## Table of elastic constant C12 and elastic constant C13 for crystals of space group P-6m2

I calculated the elastic constant C12 and elastic constant C13 of 16 crystals of space group P-6m2 with PET-OMat-S, using UPET 0.3.1, and collected the results in the table below.

| crystal | C12 (GPa) | C13 (GPa) |
|---|---|---|
| Mn3Pd | -48.49 | -22 |
| BaLa3As3S | 66.60 | 16 |
| CaMg4Sc | 24.42 | 20 |
| LiCe2ZnIn2 | 37.31 | 27 |
| AlCd3 | 43.72 | 31 |
| ScGa3C3 | 102.87 | 38 |
| Mn2CoRhGe2 | 157.73 | 73 |
| VCo2Pd2Ge | 236.22 | 89 |
| ZrWSi2 | 192.42 | 100 |
| FeCo2Pd | 135.84 | 105 |
| ZrNbC2 | 138.60 | 110 |
| NbCo6W | 169.46 | 130 |
| ZrWB4 | 100.52 | 135 |
| Sc2CuSiN4 | 189.50 | 135 |
| TiNb3N4 | 167.45 | 136 |
| PdIr4Si | 334.82 | 152 |

I see a tendency for crystals with a higher elastic constant C12 to have a higher elastic constant C13 too, with some exceptions. Against this tendency, the elastic constant C13 of VCo2Pd2Ge (89 GPa) is lower than that of ZrWB4 (135 GPa), although VCo2Pd2Ge has a higher elastic constant C12 (236.22 GPa against 100.52 GPa).